Calculations with PBEsol in VASP gave the refractive index, static permittivity and density of the 8 crystals of three elements shown below.

```
crystal           long-wavelength refractive index  static relative permittivity  density (g/cm³)
LiHF2 (R-3m)                                  1.39                             7            2.269
LiClO3 (Pnma)                                 1.63                             7            2.518
HfGe3O8 (Cmmm)                                2.15                            19            7.126
MgZn3O4 (Pm-3m)                               2.20                            20            6.108
Mg4TeSe3 (P-43m)                              2.24                             7            3.443
AlSbO3 (R3m)                                  2.32                            19            5.823
Mg3SeS2 (Cmcm)                                2.43                            14            3.251
Ti2N2O (Cc)                                   3.48                            54            4.497
```

- Crystals with a higher static permittivity tend to have a higher density as well.
- An exception is Ti2N2O. With a higher static permittivity than HfGe3O8 (54 and 19), it has the lower density (4.497 g/cm³ and 7.126 g/cm³).
- Dividing the table by whether the crystals contain oxygen gives 5 crystals with a mean density of 5.214 g/cm³ and a remainder with a mean of 2.988 g/cm³.
- The highest density in the table belongs to HfGe3O8 (7.126 g/cm³), the lowest to LiHF2 (2.269 g/cm³).